Tabulated gap between filled and empty levels, maximum shift of a host atom and outward shift of the neighbours of point defects in crystals that contain aluminium

The table below lists the gap between filled and empty levels, maximum shift of a host atom and outward shift of the neighbours of 8 point defects in crystals that contain aluminium, as calculated with LDA in CP2K 2026.2.

```
crystal     crystal structure                                                                       defect  gap between filled and empty levels (eV)  max. shift of a host atom (Å)  mean outward shift of neighbours (Å)
Ga3AlAs4                 P3m1                                          Ga-on-Al antisite, cell of 32 atoms                                      0.58                           0.01                                   0.0
Al4AsP3                 I-42m  P-on-As antisite, −0.5% biaxial strain in the (001) plane, cell of 40 atoms                                      1.37                           0.06                                  -0.1
Al2In3As4P                R3m                   P-on-As antisite (next to 1 Al and 3 In), cell of 30 atoms                                      0.46                           0.07                                  -0.1
AlGaIn2As4                R3m                  Ga-on-As antisite (next to 1 Al and 3 In), cell of 32 atoms                                      0.00                           0.13                                   0.0
Al3Ga4Sb7                  Cm                            Sb-on-Ga antisite (site 4 of 4), cell of 42 atoms                                      0.19                           0.29                                   0.3
AlIn4As4P                  Cm                                   In vacancy (site 1 of 4), cell of 29 atoms                                      0.00                           0.50                                  -0.4
Al2SbAs                 P-4m2                                                 As vacancy, cell of 31 atoms                                      0.00                           0.50                                  -0.3
Al5InSb6                   Pm                                   Sb vacancy (site 5 of 6), cell of 23 atoms                                      0.00                           0.73                                  -0.2
```

Averaged over the 3 crystals that contain phosphorus, the gap between filled and empty levels is 0.61 eV. For the others, the average is 0.15 eV. A tendency is apparent: where the gap between filled and empty levels is larger, the maximum shift of a host atom is usually smaller. The tendency is not followed by the P-on-As antisite in Al4AsP3 and the Ga-on-Al antisite in Ga3AlAs4. Here the P-on-As antisite in Al4AsP3 has the larger gap between filled and empty levels, 1.37 eV compared with 0.58 eV, while its maximum shift of a host atom of 0.06 Å is larger than the value of 0.01 Å for the Ga-on-Al antisite in Ga3AlAs4.